Electron affinity, ionisation energy and minimum direct gap across sheets that contain bismuth

For 7 sheets that contain bismuth, I ran r2SCAN+rVV10 calculations in VASP and collected the electron affinity, ionisation energy and minimum direct gap in the table below. Before these calculations, the structures had been relaxed with PBE+D3(BJ).

| crystal | form | electron affinity (eV) | ionisation energy (eV) | minimum direct gap (eV) |
|---|---|---|---|---|
| Bi2Se3 | 2 layers | 5.05 | 5.8 | 0.7 |
| Bi2Te3 | 2 layers | 4.37 | 5.1 | 0.8 |
| Bi2Te2S | 2 layers | 4.51 | 5.3 | 0.8 |
| Bi2SbAsTe5Se | single layer | 4.47 | 5.2 | 0.9 |
| Bi5SbTe8Se | single layer | 4.36 | 5.4 | 1.3 |
| BiSbBr6 | 3 layers | 4.21 | 6.9 | 2.7 |
| BiI3 | 4 layers | 3.92 | 6.6 | 2.7 |

The extremes of the electron affinity are Bi2Se3 at 5.05 eV and BiI3 at 3.92 eV. There is a tendency for the minimum direct gap to be smaller where the electron affinity is larger. An exception to this is Bi2SbAsTe5Se compared with Bi2Te3. Its electron affinity is larger (4.47 eV against 4.37 eV), and still its minimum direct gap (0.9 eV) is larger than that of Bi2Te3 (0.8 eV). Split the table into the 3 crystals that contain selenium and the others: the mean electron affinity is 4.63 eV for the first group and 4.25 eV for the second.